Worked example on crystals of space group Amm2 that contain oxygen: lattice parameter b, volume per atom and minimum direct gap

The table below listed the lattice parameter b, volume per atom and minimum direct gap of 6 crystals of space group Amm2 that contain oxygen, all calculated with vdW-DF in SIESTA.

| crystal | b (Å) | volume per atom (Å³) | minimum direct gap (eV) |
|---|---|---|---|
| Zr2HfTiO8 | 7.1704 | 11.618 | 2.82 |
| ScNbPb2O6 | 5.9542 | 14.858 | 2.83 |
| Hf2SnPbO6 | 5.9301 | 15.023 | 2.63 |
| ScTaPb2O6 | 5.9113 | 14.669 | 2.91 |
| SrHf2SnO6 | 5.9059 | 14.826 | 3.48 |
| CaHf2SnO6 | 5.8603 | 14.700 | 3.40 |

The minimum direct gap was largest for SrHf2SnO6 and smallest for Hf2SnPbO6, with values of 3.48 eV and 2.63 eV. The table showed a tendency for the lattice parameter b to be smaller in crystals whose minimum direct gap was larger. Comparing Zr2HfTiO8 with Hf2SnPbO6 gave a counterexample. The minimum direct gap of Zr2HfTiO8, 2.82 eV, was larger than that of Hf2SnPbO6, 2.63 eV, whereas its lattice parameter b, 7.1704 Å, was larger than the 5.9301 Å found for Hf2SnPbO6. We split the table into the 3 crystals that contain lead and the others. The mean minimum direct gap was 2.79 eV for the first group and 3.23 eV for the second.